# Crystals of space group P-3m1: formation energy and mean nearest-neighbour distance

Each of the 10 crystals of space group P-3m1 in the table was calculated with rev-vdW-DF2 in VASP 6.6.1, and the columns give the formation energy and mean nearest-neighbour distance that came out.

```
crystal,formation energy (eV/atom),mean nearest-neighbour distance (Å)
GaCI,0.18,2.19
GaCBr,-0.05,2.08
W2Te3Se,-0.15,2.68
Ga2GeBi2Te7,-0.16,2.95
GaCCl,-0.19,2.01
GeSb4Se4,-0.20,2.85
W2Te3S,-0.22,2.64
WMoTe3S,-0.30,2.64
PtTeSe,-0.35,2.62
Hf2PtSe2S4,-1.18,2.52
```

For this set of crystals there is no obvious connection between the mean nearest-neighbour distance and the formation energy.